### Elastic constant C44, mean nearest-neighbour distance and elastic constant C13, crystals of three elements

Calculated elastic constant C44, mean nearest-neighbour distance and elastic constant C13 of 11 crystals of three elements. Method PET-OMAD-S, program UPET. Mean atomic mass comes from the formula alone.

| crystal | structure | C44 (GPa) | mean atomic mass (u) | mean nearest-neighbour distance (Å) | C13 (GPa) |
|---|---|---|---|---|---|
| GeBiTe2 | R-3m | 40.0 | 134 | 3.013 | 50 |
| PdPtSi | P-62m | 81.0 | 110 | 2.436 | 175 |
| GaCuRu | I4mm | 84.7 | 78 | 2.538 | 168 |
| TiAl2Ag | P4/mmm | 70.9 | 52 | 2.790 | 89 |
| RbKH2 | R-3m | 8.8 | 32 | 2.870 | 7 |
| Ti3CN2 | P-3m1 | 199.0 | 31 | 2.103 | 165 |
| Ge6SnPb5 | P-4m2 | 19.8 | 133 | 2.719 | 36 |
| ZnPdW6 | P4/mmm | 168.8 | 159 | 2.766 | 273 |
| TiNbRu6 | P4/mmm | 142.0 | 93 | 2.689 | 221 |
| ZnPbTe2 | R-3m | 21.3 | 132 | 2.948 | 38 |
| AlInTe3 | R-3 | 7.9 | 105 | 2.796 | 36 |

Elastic constant C44 is highest for Ti3CN2 (199.0 GPa) and lowest for AlInTe3 (7.9 GPa). On the whole, the higher the elastic constant C44, the higher the elastic constant C13. Against the trend, Ti3CN2 has a higher elastic constant C44 than PdPtSi, 199.0 GPa against 81.0 GPa, while its elastic constant C13 of 165 GPa is lower than the 175 GPa of PdPtSi.